### Crystals of space group P4/mmm: minimum direct gap and effective electron mass

VASP calculations at the LDA level were carried out for 6 crystals of space group P4/mmm, and the resulting minimum direct gap and effective electron mass are tabulated below. Prior to these calculations, all structures were relaxed using PBEsol. The mean atomic mass is not a result of the calculations but follows directly from the formula.

<table>
<tr><th>crystal</th><th>minimum direct gap (eV)</th><th>mean atomic mass (u)</th><th>electron mass (mₑ)</th></tr>
<tr><td>HfSnPb2O6</td><td>2.4</td><td>81</td><td>0.279</td></tr>
<tr><td>Ba2YNbO6</td><td>2.0</td><td>55</td><td>0.680</td></tr>
<tr><td>BaSrZr2O6</td><td>3.4</td><td>50</td><td>0.474</td></tr>
<tr><td>ScInN2</td><td>0.9</td><td>47</td><td>0.121</td></tr>
<tr><td>Ba2YTaO6</td><td>2.4</td><td>64</td><td>0.566</td></tr>
<tr><td>BaCaHf2O6</td><td>3.8</td><td>63</td><td>0.464</td></tr>
</table>

Within this set of crystals, the mean atomic mass shows no evident dependence on the effective electron mass. The effective electron mass ranges from 0.121 mₑ for ScInN2 to 0.680 mₑ for Ba2YNbO6.